For 16 crystals of space group Fm-3m, the volume per atom and density were calculated in VASP with PBEsol+D3(BJ), and the table collects the results. The mean atomic mass followed directly from the chemical formula.

| crystal | volume per atom (Å³) | density (g/cm³) | mean atomic mass (u) |
|---|---|---|---|
| LaH3 | 10.1 | 5.9 | 35.5 |
| Mn3Si | 10.5 | 7.6 | 48.2 |
| Li3Sn | 15.9 | 3.7 | 34.9 |
| Ta3Os | 16.0 | 19.0 | 183.3 |
| Cs3GaF6 | 19.8 | 4.9 | 58.2 |
| GaSb3 | 23.1 | 7.8 | 108.8 |
| In3Cd | 23.5 | 8.1 | 114.2 |
| InSb3 | 24.6 | 8.1 | 120.0 |
| SnTe3 | 25.8 | 8.1 | 125.4 |
| Na3In | 26.5 | 2.9 | 45.9 |
| Cs2InAgCl6 | 27.0 | 4.3 | 70.1 |
| Cs2SnBr6 | 32.2 | 4.9 | 96.0 |
| Cs2AgBiBr6 | 33.5 | 5.3 | 106.2 |
| K3Ge | 34.2 | 2.3 | 47.5 |
| Cs3Bi | 44.3 | 5.7 | 151.9 |
| Rb3Tl | 48.9 | 3.9 | 115.2 |

Ta3Os had the highest density, 19.0 g/cm³, and K3Ge the lowest, 2.3 g/cm³. On the whole, the mean atomic mass rose with the density, though not in every case. A counterexample was Mn3Si compared with Rb3Tl. Its density of 7.6 g/cm³ exceeded the 3.9 g/cm³ of Rb3Tl, but its mean atomic mass of 48.2 u was lower than the 115.2 u of Rb3Tl. The lower density of Rb3Tl came from the room its atoms occupied: 48.9 Å³ per atom, compared with 10.5 Å³ for Mn3Si. This outweighed their greater mass.